This table holds calculated density of states near the Fermi level and distance to the site's neighbours of 8 point defects in crystals that contain nitrogen. Method: LDA, program: unnamed code.

```
crystal    crystal structure                      defect  DOS within 0.4 eV of the Fermi level (states/eV per atom)  mean distance to neighbours (Å)
YIn3N4                 Pm-3m  Si-doped, cell of 32 atoms                                                      0.154                           2.5493
TiMo3C2N2              P-3m1                       25% P                                                      0.374                           2.4169
Ga5AsP2N2                R3m  Si-doped, cell of 30 atoms                                                      0.110                           2.3640
WMo3N4                  P3m1                     12.5% O                                                      0.450                           2.3303
TaCr3CN3                P3m1  Si-doped, cell of 32 atoms                                                      0.478                           2.2913
WMoN2                   P3m1                       25% O                                                      0.506                           2.2734
Zr3HfTiN5                R3m  Mo-doped, cell of 40 atoms                                                      0.330                           2.2282
Mn2CrGaN                Pmm2                      25% Ti                                                      0.989                           1.9888
```

Crystals with a higher density of states near the Fermi level mostly have a smaller distance to the site's neighbours. The trend fails for WMo3N4 with 12.5% O against Mo-doped Zr3HfTiN5. Density of states near the Fermi level: 0.450 states/eV per atom and 0.330 states/eV per atom. Distance to the site's neighbours: 2.3303 Å and 2.2282 Å. So WMo3N4 with 12.5% O has the higher density of states near the Fermi level, yet its distance to the site's neighbours is larger. The distance to the site's neighbours is largest for Si-doped YIn3N4, at 2.5493 Å, and smallest for Mn2CrGaN with 25% Ti, at 1.9888 Å.